# Computed effective electron mass and volume per atom of crystals of space group P4mm

For 8 crystals of space group P4mm, we calculated the effective electron mass and volume per atom with r2SCAN, using the unnamed plane-wave code. The results are collected in the table.

\begin{tabular}{lrr}
\hline
crystal & electron mass (mₑ) & volume per atom (Å³) \\
\hline
SrZn2AsP & 0.209 & 24.0 \\
LaAg2BiSe2O2 & 0.194 & 19.6 \\
BaSrCu2S2F2 & 0.517 & 17.9 \\
KTaBi2O6 & 0.391 & 15.6 \\
Ba2TiPbO6 & 0.429 & 14.4 \\
MgZrO3 & 0.465 & 14.2 \\
Sr2TiPbO6 & 0.678 & 13.8 \\
TiSnPb2O6 & 0.525 & 13.3 \\
\hline
\end{tabular}

In most cases, the crystals whose effective electron mass is larger are those whose volume per atom is smaller. BaSrCu2S2F2 and Ba2TiPbO6 go against this tendency. The effective electron mass is 0.517 mₑ for BaSrCu2S2F2 and 0.429 mₑ for Ba2TiPbO6, so it is larger for BaSrCu2S2F2, but the volume per atom of BaSrCu2S2F2 is larger: 17.9 Å³ compared with 14.4 Å³.

These calculations cannot decide whether each crystal can be made in practice, and a few of them exist only on paper.